Computed maximum atomic spin moment, distance to the site's neighbours, change in volume per atom and maximum gap near the Fermi level, point defects in crystals that contain silicon

This page collects maximum atomic spin moment, distance to the site's neighbours, change in volume per atom and maximum gap near the Fermi level for 7 point defects in crystals that contain silicon. All values come from HSE06 calculations in the unnamed plane-wave code.

| crystal | crystal structure | defect | max. spin moment of an atom (μB) | mean distance to neighbours (Å) | change in volume (%) | max. gap near the Fermi level (eV) |
|---|---|---|---|---|---|---|
| BeSiN2 | Pna2_1 | S-doped, cell of 64 atoms | 0.10 | 2.0839 | 2.0 | 3.82 |
| SiO2 | Ibam | H-doped, cell of 54 atoms | 0.13 | 1.8215 | 3.7 | 3.70 |
| Si2N2O | Cmc2_1 | Au-doped, cell of 40 atoms | 0.30 | 2.0268 | 1.3 | 3.63 |
| SiN2 | Pa-3 | Cl-doped, cell of 48 atoms | 0.26 | 2.0680 | 2.3 | 2.86 |
| Bi2SiO5 | Cmc2_1 | Ti-doped, cell of 32 atoms | 0.75 | 2.2057 | 0.6 | 2.36 |
| Si3N4 | P6_3/m | Mn-doped, cell of 42 atoms | 2.54 | 1.8278 | 1.0 | 1.72 |
| Si | Cmcm | Co-doped, cell of 60 atoms | 1.76 | 2.3354 | -0.2 | 0.55 |

For maximum gap near the Fermi level, the values run between 0.55 eV for Co-doped Si and 3.82 eV for S-doped BeSiN2. As a rule, where the maximum atomic spin moment is larger, the maximum gap near the Fermi level is smaller. One departure is seen for Au-doped Si2N2O, whose maximum atomic spin moment of 0.30 μB is larger than the 0.26 μB of Cl-doped SiN2, while its maximum gap near the Fermi level of 3.63 eV is larger than the 2.86 eV of Cl-doped SiN2.